For 16 crystals that contain oxygen, the volume per atom and density were calculated with MACE 0.3.16 at the MACE-MPA-0 level and are given in the table. The mean atomic mass given in the table is obtained from the formula, not from the calculations.

| crystal | structure | mean atomic mass (u) | volume per atom (Å³) | density (g/cm³) |
|---|---|---|---|---|
| GaPO4 | Pmc2_1 | 27.4 | 9.5 | 4.8 |
| Mg2ZnGeO4 | Amm2 | 31.3 | 13.9 | 3.7 |
| SnSiO4 | P6_3 | 35.1 | 19.8 | 3.0 |
| CdFe2O4 | spinel | 41.2 | 12.4 | 5.5 |
| Li2NbBiO6 | Amm2 | 41.2 | 15.5 | 4.4 |
| TiSn3O8 | R-3 | 44.3 | 11.1 | 6.7 |
| Zr2HfTiO8 | P2 | 44.7 | 14.0 | 5.3 |
| La2AlFeO6 | I4/m | 45.7 | 11.8 | 6.4 |
| Zn2Sn3O8 | C2/m | 47.3 | 12.9 | 6.1 |
| BaHfTi2O7 | Imma | 47.6 | 12.6 | 6.3 |
| NiAgO2 | R-3m | 49.6 | 11.9 | 6.9 |
| Sr3MgPtO6 | R-3c | 52.6 | 14.0 | 6.3 |
| ZrHfSn2O6 | Fm-3m | 60.3 | 14.4 | 6.9 |
| Ba2LaIrO6 | Fm-3m | 70.2 | 16.2 | 7.2 |
| PbO2 | Pa-3 | 79.7 | 13.6 | 9.7 |
| TaPb2BiO6 | C2/m | 90.0 | 15.5 | 9.6 |

A higher mean atomic mass usually goes together with a higher density in this table. This does not hold for Zn2Sn3O8 and TiSn3O8: Zn2Sn3O8 has the higher mean atomic mass of the two, 47.3 u compared with 44.3 u, while its density of 6.1 g/cm³ is lower than the 6.7 g/cm³ of TiSn3O8.

Each atom in Zn2Sn3O8 takes up 12.9 Å³, compared with 11.1 Å³ in TiSn3O8. This is why Zn2Sn3O8 has the lower density despite its heavier atoms. The density ranges from 3.0 g/cm³ for SnSiO4 to 9.7 g/cm³ for PbO2.